## Crystals of four elements: formation energy, volume per atom and density

Below you find the formation energy, volume per atom and density of 12 crystals of four elements. None of these values were measured. They were calculated with SevenNet-l3i5+D3(BJ) in SevenNet.

| crystal | formation energy (eV/atom) | volume per atom (Å³) | density (g/cm³) |
|---|---|---|---|
| MgHf2ZnO6 (Pmc2_1) | -2.937 | 11.2 | 8.0 |
| Sr2ZrSnO6 (I4/m) | -2.850 | 13.8 | 5.8 |
| BaHfGe2O7 (Imma) | -2.350 | 11.9 | 7.3 |
| LaAgSO (P3m1) | -1.794 | 21.6 | 5.7 |
| YTaBr7F (P1) | -1.711 | 31.5 | 4.5 |
| ZrSi4GeN8 (Pm) | -0.989 | 11.9 | 3.9 |
| WMo2Se2S4 (Cm) | -0.880 | 18.0 | 6.8 |
| ZnCdSeS (R3m) | -0.642 | 23.8 | 5.0 |
| Ga6TeSe2S3 (Cm) | -0.575 | 24.2 | 4.6 |
| AgBiTeCl2 (Cmcm) | -0.567 | 27.8 | 6.1 |
| In6Te2Se3S (Cm) | -0.427 | 26.9 | 6.2 |
| InCdAgSe3 (Cc) | -0.416 | 28.1 | 5.6 |

A pattern appears when we sort by formation energy. As the formation energy becomes higher, the volume per atom mostly becomes larger. Some crystals may break the pattern. The trend has exceptions, and Ga6TeSe2S3 and YTaBr7F are one example. Ga6TeSe2S3 has a higher formation energy than YTaBr7F (-0.575 eV/atom versus -1.711 eV/atom). Still, the volume per atom of Ga6TeSe2S3 is smaller (24.2 Å³ versus 31.5 Å³). Take the 4 crystals that contain oxygen. Their volume per atom averages 14.6 Å³. The other crystals average 24.0 Å³. The volume per atom is largest for YTaBr7F. Its value is 31.5 Å³. The volume per atom is smallest for MgHf2ZnO6. Its value is 11.2 Å³.